## Results for point defects in crystals that contain bismuth: substitution energy, change in volume per atom and distance to the site's neighbours

Here the calculated substitution energy, change in volume per atom and distance to the site's neighbours are shown for 10 point defects in crystals that contain bismuth. The values come from PET-OMat-S+D3(BJ) calculations carried out in UPET 0.3.1.

```
crystal       crystal structure                                                                defect  substitution energy (eV)  change in volume (%)  mean distance to neighbours (Å)
BiIO                     P4/nmm                                            Cd-doped, cell of 24 atoms                       0.9                  -1.5                           2.3923
Bi2Sb2Te3Se3                R3m                                            As-doped, cell of 40 atoms                       0.6                  -1.5                           2.7599
BiSbTe3                     R3m                                            Si-doped, cell of 35 atoms                       0.8                  -1.3                           3.0108
BiSeI                      Pnma                                            Te-doped, cell of 24 atoms                       1.5                  -1.3                           3.1183
NbZn2BiN4                    Pm  Sn-doped, −0.75% biaxial strain in the (010) plane, cell of 32 atoms                      -0.9                  -1.0                           2.1869
BiSbTeSe2                    Cm                                             S-doped, cell of 30 atoms                       0.0                  -0.6                           2.7318
BiSbTe2Se                    Cm                                            Pb-doped, cell of 30 atoms                      -0.1                  -0.5                           3.1389
BiSb3Te6                     Cm                                            Sc-doped, cell of 30 atoms                      -2.6                  -0.4                           2.9510
Bi2Se3                     R-3m                                            Te-doped, cell of 35 atoms                       0.5                   0.9                           3.1595
Bi3Te2Se                   P3m1                                            Br-doped, cell of 36 atoms                      -0.4                   1.0                           3.0843
```

The highest substitution energy in the table belongs to Te-doped BiSeI (1.5 eV), and the lowest to Sc-doped BiSb3Te6 (-2.6 eV). As a general tendency, the substitution energy and the change in volume per atom move in opposite directions: crystals whose substitution energy is higher usually have a smaller change in volume per atom. Sn-doped NbZn2BiN4 and Te-doped Bi2Se3 are one counterexample. The substitution energy of Te-doped Bi2Se3 (0.5 eV) is higher than that of Sn-doped NbZn2BiN4 (-0.9 eV), but the change in volume per atom of Te-doped Bi2Se3 (0.9 %) is larger than that of Sn-doped NbZn2BiN4 (-1.0 %).